**Crystals of space group Cm: Poisson's ratio, density and shear modulus**

Let's start with the table. It has 12 crystals of space group Cm, and the Poisson's ratio, density and shear modulus for each come from calculations with MACE-MPA-0+D3(BJ) in MACE.

| crystal | Poisson's ratio | density (g/cm³) | shear modulus (GPa) |
|---|---|---|---|
| CdHgS2 | 0.40 | 6.1 | 13 |
| MgBeCd2Te4 | 0.37 | 5.1 | 14 |
| Zn3Cd5S8 | 0.36 | 4.6 | 19 |
| ZrTiPb2O6 | 0.36 | 7.7 | 33 |
| MgSn5O6 | 0.35 | 5.5 | 16 |
| Sc2HfSiO7 | 0.34 | 4.7 | 43 |
| GeSnBi4Te8 | 0.32 | 7.5 | 17 |
| AlGa3In2Sb3As3 | 0.30 | 5.3 | 25 |
| In3Sb3SeS8 | 0.29 | 5.0 | 20 |
| Ga2In2Te2SeS | 0.27 | 5.3 | 14 |
| Ga4Se3S | 0.27 | 4.8 | 20 |
| HfSnSe2S2 | 0.21 | 6.1 | 23 |

So here the density doesn't follow the shear modulus in any obvious way. For density, the two ends are ZrTiPb2O6 at 7.7 g/cm³ and Zn3Cd5S8 at 4.6 g/cm³.